## Calculated band gap, maximum zone-centre phonon frequency without LO shift and mean nearest-neighbour distance of crystals of space group P2_1/c that contain oxygen

Listed here are 13 crystals of space group P2_1/c that contain oxygen with their band gap, maximum zone-centre phonon frequency without LO shift and mean nearest-neighbour distance, each obtained from a PBEsol calculation in the unnamed code.

| crystal | band gap (eV) | max. phonon at Γ, no LO shift (cm⁻¹) | mean nearest-neighbour distance (Å) |
|---|---|---|---|
| ScTaPb2O6 | 2.55 | 798 | 2.1155 |
| TiSnPb2O6 | 1.53 | 746 | 2.1038 |
| TaIrO4 | 0.26 | 723 | 2.0149 |
| LiBiO3 | 0.63 | 675 | 2.0145 |
| SnO2 | 0.53 | 800 | 1.9873 |
| HfTiO4 | 2.19 | 793 | 1.9675 |
| HfVO4 | 0.00 | 761 | 1.9360 |
| LiNbO3 | 3.39 | 898 | 1.9024 |
| ScAl2BiO6 | 1.81 | 820 | 1.8478 |
| LaScAl2O6 | 3.48 | 865 | 1.8376 |
| GeO2 | 3.08 | 1015 | 1.7456 |
| SiO2 | 5.64 | 1220 | 1.6150 |
| CO2 | 6.28 | 1410 | 1.3672 |

Among these crystals, ScTaPb2O6 has the largest mean nearest-neighbour distance (2.1155 Å) and CO2 the smallest (1.3672 Å). Where the maximum zone-centre phonon frequency without LO shift is higher, the mean nearest-neighbour distance is usually smaller. Against this trend, ScTaPb2O6 has a higher maximum zone-centre phonon frequency without LO shift than LiBiO3 (798 cm⁻¹ and 675 cm⁻¹), but its mean nearest-neighbour distance of 2.1155 Å is larger than the 2.0145 Å of LiBiO3. In the comparison of SnO2 with HfVO4, we found a further exception. Here SnO2 has the higher maximum zone-centre phonon frequency without LO shift (800 cm⁻¹ versus 761 cm⁻¹ for HfVO4), and still its mean nearest-neighbour distance is larger (1.9873 Å versus 1.9360 Å). With one element moving down its group, the mean nearest-neighbour distance rises throughout: CO2 1.3672 Å, SiO2 1.6150 Å, GeO2 1.7456 Å, SnO2 1.9873 Å.